The table below gives the ionisation energy, minimum direct gap and electron affinity of 8 sheets that contain zirconium, as calculated with LDA in Quantum ESPRESSO. All structures used here were first relaxed with r2SCAN+D3(BJ).

```
crystal	form	ionisation energy (eV)	minimum direct gap (eV)	electron affinity (eV)
ZrSn3Se8	2 layers	6.2	0.23	6.049
ZrSe3	2 layers	5.5	0.51	5.151
Zr2Se3S	single layer	5.9	0.56	5.450
ZrHfS4	2 layers	6.6	1.02	5.543
ZrS2	3 layers	6.6	1.53	5.610
ZrBrN	3 layers	6.6	1.74	4.883
ZrNCl	single layer	6.9	2.08	5.023
ZrMo2O8	2 layers	9.1	3.26	5.919
```

The values of ionisation energy lie between 5.5 eV, found for ZrSe3, and 9.1 eV, found for ZrMo2O8. As a rule, the ionisation energy and the minimum direct gap rise together in this table, although individual crystals may depart from this.

The tendency does not hold for ZrSn3Se8 and ZrSe3. With an ionisation energy of 6.2 eV, ZrSn3Se8 lies above ZrSe3 at 5.5 eV, yet the minimum direct gap of ZrSn3Se8 is smaller, with 0.23 eV against 0.51 eV. Of the crystals listed, 3 contain selenium. Their mean ionisation energy is 5.9 eV, compared with 7.2 eV for the others.